For 10 crystals that contain magnesium, the formation energy, minimum direct gap and volume per atom were calculated with revTPSS in VASP 6.6.1 and are given in the table.

```
crystal       structure  formation energy (eV/atom)  minimum direct gap (eV)  volume per atom (Å³)
MgO           rock salt                       −2.80                     4.68                   9.4
Mg2NbAlO6         Fm-3m                       −2.35                     1.60                  11.1
MgSe          rock salt                       −1.37                     2.87                  20.6
Mg4Se3S             R3m                       −1.35                     2.88                  25.6
Mg4HfSi2SnN8         P1                       −1.04                     2.78                  12.3
MgZnSe2            P3m1                       −0.96                     1.87                  24.5
Mg4Si2GeSnN8         P1                       −0.87                     2.86                  11.9
MgZn2Hg2S5         Imm2                       −0.61                     1.14                  22.7
CsMgBi           P4/nmm                       −0.50                     0.74                  38.9
RbMgBi           P4/nmm                       −0.48                     0.53                  36.4
```

The highest formation energy in the table belongs to RbMgBi, at −0.48 eV/atom, and the lowest to MgO, at −2.80 eV/atom. The minimum direct gap tends to fall as the formation energy rises across the table. Mg4Si2GeSnN8 has a higher formation energy than Mg2NbAlO6, −0.87 eV/atom against −2.35 eV/atom. Its minimum direct gap is nevertheless larger, 2.86 eV against 1.60 eV.